Using GPAW 26.7.0 at the HSE06@PBE level, we obtain the minimum direct gap, ionisation energy and electron affinity of 8 films with (11-20) faces that contain sulfur, listed in the table. Before these calculations, we relax the crystal structures with PBE.

<table>
<tr><th>crystal</th><th>crystal structure</th><th>film</th><th>minimum direct gap (eV)</th><th>ionisation energy (eV)</th><th>electron affinity (eV)</th></tr>
<tr><td>MgZnSeS(11-20)</td><td>P3m1</td><td>4.0 Å</td><td>4.1</td><td>7.14</td><td>3.038</td></tr>
<tr><td>ZnCd2SeS2(11-20)</td><td>P3m1</td><td>4.1 Å</td><td>3.1</td><td>6.65</td><td>3.569</td></tr>
<tr><td>Zn2SeS(11-20)</td><td>P3m1</td><td>9.9 Å</td><td>3.1</td><td>6.61</td><td>3.486</td></tr>
<tr><td>Ga2CS(11-20)</td><td>R3m</td><td>7.0 Å</td><td>1.9</td><td>5.73</td><td>3.967</td></tr>
<tr><td>CdPbSeS(11-20)</td><td>R3m</td><td>8.3 Å</td><td>2.5</td><td>5.45</td><td>3.342</td></tr>
<tr><td>NaBiSeS(11-20)</td><td>R3m</td><td>6.2 Å</td><td>1.4</td><td>5.18</td><td>3.795</td></tr>
<tr><td>Ca3Se2S(11-20)</td><td>P-6m2</td><td>6.1 Å</td><td>2.9</td><td>5.12</td><td>2.286</td></tr>
<tr><td>Y2Se2S(11-20)</td><td>P-6m2</td><td>8.8 Å</td><td>1.9</td><td>4.63</td><td>2.787</td></tr>
</table>

MgZnSeS(11-20) has the largest minimum direct gap in the table (4.1 eV), and NaBiSeS(11-20) has the smallest minimum direct gap (1.4 eV). Sorting by minimum direct gap, we find that the ionisation energy mostly rises along with it. A case that does not fit is the comparison of Ca3Se2S(11-20) (minimum direct gap 2.9 eV, ionisation energy 5.12 eV) with Ga2CS(11-20) (minimum direct gap 1.9 eV, ionisation energy 5.73 eV), where the larger minimum direct gap is accompanied by a lower ionisation energy.